Here are 10 crystals of space group Imm2 with their minimum direct gaps. The values come from G0W0@PBE calculations run in VASP 6.6.1. These runs start from structures that PBEsol had already relaxed. No calculation is behind the mean atomic mass. It is read off the formula.

| crystal | minimum direct gap (eV) | mean atomic mass (u) |
|---|---|---|
| AlB2P3 | 1.41 | 24 |
| Si9Ge | 1.22 | 33 |
| ScGaInN3 | 2.20 | 45 |
| AlB2As3 | 1.37 | 46 |
| YScInN3 | 2.41 | 48 |
| SrTi2PbO6 | 3.65 | 49 |
| Al3SbAs2 | 1.71 | 59 |
| Al3Sb2P | 1.51 | 59 |
| Al2InAs3 | 1.92 | 66 |
| Ga3Sb2P | 0.86 | 81 |

SrTi2PbO6 has the largest minimum direct gap in the table at 3.65 eV, and Ga3Sb2P the smallest at 0.86 eV. Sorting by minimum direct gap tells little about mean atomic mass. The two look unrelated in this set. Splitting the table: 3 crystals contain phosphorus, and their mean minimum direct gap is 1.26 eV, against 2.07 eV for the remaining ones. These results don't show whether each crystal can be made. Some have only been described on paper.